# Volume per atom, density and density of states near the Fermi level for a set of crystals that contain thorium

Here are the volume per atom, density and density of states near the Fermi level I calculated for 11 crystals that contain thorium, using PBEsol as implemented in the unnamed plane-wave code.

```
crystal     structure  volume per atom (Å³)  density (g/cm³)  DOS within 0.2 eV of the Fermi level (states/eV per atom)
ThCr2B6          Immm                  9.28             7.97                                                       0.35
ThAl4C4          I4/m                 12.38             5.78                                                       0.10
ThFe2SiC         Cmcm                 13.68             9.32                                                       0.61
ThFe2     cubic Laves                 15.83            12.02                                                       1.33
ThIr2     cubic Laves                 18.42            18.53                                                       0.95
ThGaIr          P-62m                 20.00            13.67                                                       0.60
ThAlIr          P-62m                 20.13            12.41                                                       0.59
Th2SiGe        Pmc2_1                 24.19             9.69                                                       0.62
ThGa        CsCl type                 24.28            10.32                                                       1.25
ThDy        CsCl type                 29.62            11.06                                                       4.04
Th3Y       Cu3Au type                 30.56            10.66                                                       1.45
```

No crystal in the table has a volume per atom above that of Th3Y, which is 30.56 Å³, or below that of ThCr2B6, which is 9.28 Å³. The density of states near the Fermi level and the volume per atom broadly go together here, so that a higher density of states near the Fermi level usually comes with a larger volume per atom. Not every pair fits, though. ThFe2 has a density of states near the Fermi level of 1.33 states/eV per atom and ThAlIr one of 0.59 states/eV per atom, so ThFe2 is the one with the higher density of states near the Fermi level, and still its volume per atom of 15.83 Å³ is smaller than the 20.13 Å³ of ThAlIr.